## Table of mean nearest-neighbour distance, formation energy and density for crystals of space group P-3m1

The table lists the mean nearest-neighbour distance, formation energy and density of 10 crystals of space group P-3m1, calculated with LAK in VASP.

| crystal | mean nearest-neighbour distance (Å) | formation energy (eV/atom) | density (g/cm³) |
|---|---|---|---|
| ZrTa2C3 | 2.266 | -0.8071 | 11.35 |
| K3NaTe2O8 | 2.035 | -1.6230 | 3.64 |
| SiGe | 2.425 | 0.0499 | 3.78 |
| K3NaS2O8 | 1.793 | -2.1232 | 2.80 |
| CaAl2C2 | 2.188 | -0.3374 | 3.01 |
| VMoC2 | 2.153 | -0.0791 | 6.99 |
| Al2InF9 | 1.825 | -3.5946 | 3.47 |
| Mg3SeO2 | 2.292 | -2.0740 | 3.98 |
| K3NaSe2O8 | 1.915 | -1.6191 | 3.26 |
| MgBe2P2 | 2.302 | -0.5088 | 2.43 |

A larger mean nearest-neighbour distance usually goes with a higher formation energy in this set. Compare Mg3SeO2 and VMoC2. The mean nearest-neighbour distance of Mg3SeO2 is larger, 2.292 Å against 2.153 Å, yet its formation energy of -2.0740 eV/atom is lower than the -0.0791 eV/atom of VMoC2.

With a mean nearest-neighbour distance of 2.292 Å for Mg3SeO2 and 2.302 Å for MgBe2P2, the two match closely, yet their formation energies differ clearly: -2.0740 eV/atom against -0.5088 eV/atom. Replacing one element by the next in its group raises the mean nearest-neighbour distance each time: K3NaS2O8 1.793 Å, K3NaSe2O8 1.915 Å, K3NaTe2O8 2.035 Å.